This brief covers 10 crystals with the cubic perovskite structure that contain oxygen. For each, it gives band gap, transverse speed of sound and Young's modulus. The values come from LAK calculations run in VASP.

```
crystal,band gap (eV),transverse speed of sound (km/s),Young's modulus (GPa)
SrPbO3,0.000,3.0,170.03
ZrGeO3,1.696,3.8,189.38
ZrSnO3,2.314,3.6,199.85
PbZrO3,2.868,3.3,214.94
SnPbO3,2.383,3.2,233.35
TiGeO3,2.442,4.4,234.24
SrZrO3,3.984,4.3,239.16
HfPbO3,3.021,3.1,242.24
SrHfO3,4.528,3.8,267.69
KTaO3,2.794,4.4,327.59
```

The largest band gap belongs to SrHfO3, at 4.528 eV. The smallest belongs to SrPbO3, at 0.000 eV. The trend is positive. A higher Young's modulus usually comes with a larger band gap. The trend fails for KTaO3 and SrZrO3. By Young's modulus, KTaO3 is ahead: 327.59 GPa against 239.16 GPa. By band gap, the result is smaller for KTaO3: 2.794 eV against 3.984 eV.